# Table of formation energy, lattice parameter c and volume per atom for crystals of space group P4/mbm

For 7 crystals of space group P4/mbm we computed the formation energy, lattice parameter c and volume per atom with r2SCAN+rVV10 in VASP, and the results are collected in the table.

| crystal | formation energy (eV/atom) | c (Å) | volume per atom (Å³) |
|---|---|---|---|
| Mo3B2 | -0.407 | 3.142 | 11.3 |
| Al2Mo3 | 0.001 | 3.339 | 15.1 |
| TiNb2Si2 | -0.829 | 3.495 | 15.5 |
| Lu2Pd2Pb | -0.872 | 3.562 | 21.1 |
| Lu2Pd2Sn | -0.968 | 3.597 | 20.6 |
| Zr2TiSi2 | -0.912 | 3.746 | 17.6 |
| SrHfO3 | -3.798 | 4.131 | 13.5 |

Most crystals with a larger lattice parameter c show a lower formation energy, but this holds as a tendency rather than a rule. An example that breaks the trend is Al2Mo3, which has a larger lattice parameter c than Mo3B2 (3.339 Å and 3.142 Å) but a formation energy that is higher (0.001 eV/atom and -0.407 eV/atom). Sorted from the largest lattice parameter c to the smallest lattice parameter c, the list starts with SrHfO3 at 4.131 Å and ends with Mo3B2 at 3.142 Å.